Iodine-doped crystals that contain sulfur and their maximum gap near the Fermi level and substitution energy

The table below lists the maximum gap near the Fermi level and substitution energy of 6 iodine-doped crystals that contain sulfur, all calculated at the PBE level with VASP.

\begin{tabular}{lrrrr}
\hline
crystal & crystal structure & defect & max. gap near the Fermi level (eV) & substitution energy (eV) \\
\hline
Ag2S & Cmcm & I-doped, cell of 24 atoms & 0.5 & 1.0 \\
Zn4TeS3 & P-43m & I-doped, cell of 32 atoms & 1.1 & 1.0 \\
Zn3SeS2 & P3m1 & I-doped, cell of 48 atoms & 1.5 & 2.1 \\
ZnCdSeS & P3m1 & I-doped, −1\% biaxial strain in the (0001) plane, cell of 36 atoms & 0.9 & 1.6 \\
Al2S3 & Cc & I-doped, cell of 30 atoms & 1.9 & 2.4 \\
MgZnSeS & Pmm2 & I-doped, cell of 32 atoms & 1.8 & 1.9 \\
\hline
\end{tabular}

A larger maximum gap near the Fermi level tends to accompany a higher substitution energy in this table. The tendency does not hold for I-doped Zn4TeS3 and I-doped ZnCdSeS. Although the maximum gap near the Fermi level of I-doped Zn4TeS3 is larger (1.1 eV as against 0.9 eV), its substitution energy of 1.0 eV is lower than the 1.6 eV of I-doped ZnCdSeS. All defects considered are neutral. Their energies are taken with respect to exchange of atoms with the pure elements.